### Crystals of space group R3m: basal-plane product of resistivity and mean free path and Debye temperature

Each row gives basal-plane product of resistivity and mean free path and Debye temperature for one of 10 crystals of space group R3m. The numbers were calculated with PBEsol, using the unnamed code.

| crystal | basal-plane product of resistivity and mean free path (×10⁻¹⁶ Ω m²) | elastic Debye temperature (K) |
|---|---|---|
| InBSbN | 40.910 | 356 |
| Ta2GaC | 9.373 | 427 |
| ZrVC | 9.232 | 434 |
| TiVC | 9.395 | 442 |
| WGeC2 | 13.767 | 448 |
| WMoC | 7.287 | 474 |
| TaNbMoC2 | 9.617 | 540 |
| NbVCS | 9.535 | 590 |
| MoSiC2 | 14.948 | 635 |
| V2GaC | 9.501 | 662 |

In these crystals, basal-plane product of resistivity and mean free path and Debye temperature do not appear to be related in any clear way.